Crystals that contain antimony, with minimum direct gaps

Listed: minimum direct gaps of 13 crystals that contain antimony, computed with HSE06@PBE in GPAW. Prior to these calculations, all structures had been relaxed with PBEsol. The mean atomic mass is not a calculated result. It follows from the formula.

| crystal | structure | minimum direct gap (eV) | mean atomic mass (u) |
|---|---|---|---|
| Li5SbO5 | C2/m | 5.1 | 21.50 |
| Al2In3SbP4 | Cm | 1.1 | 64.41 |
| SbF3 | Pnma | 6.3 | 44.69 |
| SbS2 | C2/c | 1.2 | 61.96 |
| Ca2SbBr | P-6m2 | 2.2 | 70.45 |
| AlBSbP | P3m1 | 1.9 | 47.63 |
| Al8SbAs7 | Pm | 1.9 | 53.88 |
| InAlSb2 | F-43m | 1.2 | 96.33 |
| Ga3SbAsP | Imm2 | 1.0 | 72.80 |
| NaSbN2 | R-3m | 3.0 | 43.19 |
| Al5GaSb6 | Pm | 1.5 | 77.93 |
| Na3SbO3 | I-43m | 4.1 | 34.10 |
| NaSbS3 | R3c | 0.9 | 48.19 |

SbF3 has the largest minimum direct gap in the table, at 6.3 eV. NaSbS3 has the smallest, at 0.9 eV. Where the minimum direct gap is larger, the mean atomic mass is usually lower. Compare Al5GaSb6 (minimum direct gap 1.5 eV, mean atomic mass 77.93 u) with NaSbS3 (minimum direct gap 0.9 eV, mean atomic mass 48.19 u). Al5GaSb6 has the larger minimum direct gap, yet the higher mean atomic mass.